## Isotopically pure lattice thermal conductivity at 300 K and shear modulus across crystals of two elements

I calculated the isotopically pure lattice thermal conductivity at 300 K and shear modulus for 8 crystals of two elements with r2SCAN, using the unnamed plane-wave code, and put the results in the table below.

| crystal | lattice thermal conductivity at 300 K, single isotopes (W/(m K)) | shear modulus (GPa) |
|---|---|---|
| GeTe (R3m) | 4 | 23.83 |
| V2O5 (Pmmn) | 6 | 34.91 |
| SnS2 (Fd-3m) | 7 | 29.76 |
| Ga2Ru (Fddd) | 8 | 100.35 |
| GaAs (wurtzite) | 40 | 47.16 |
| GaAs (zinc blende) | 45 | 47.68 |
| MgO (rock salt) | 67 | 135.18 |
| InN (wurtzite) | 132 | 56.56 |

Of all the crystals listed, MgO has the highest shear modulus and GeTe the lowest shear modulus: 135.18 GPa and 23.83 GPa, respectively. Broadly, the crystals with a higher isotopically pure lattice thermal conductivity at 300 K are the ones with a higher shear modulus, though there are exceptions. A case that breaks the pattern is GaAs (zinc blende). Its isotopically pure lattice thermal conductivity at 300 K is higher than that of Ga2Ru (45 W/(m K) vs. 8 W/(m K)), and still its shear modulus is lower, 47.68 GPa against 100.35 GPa for Ga2Ru.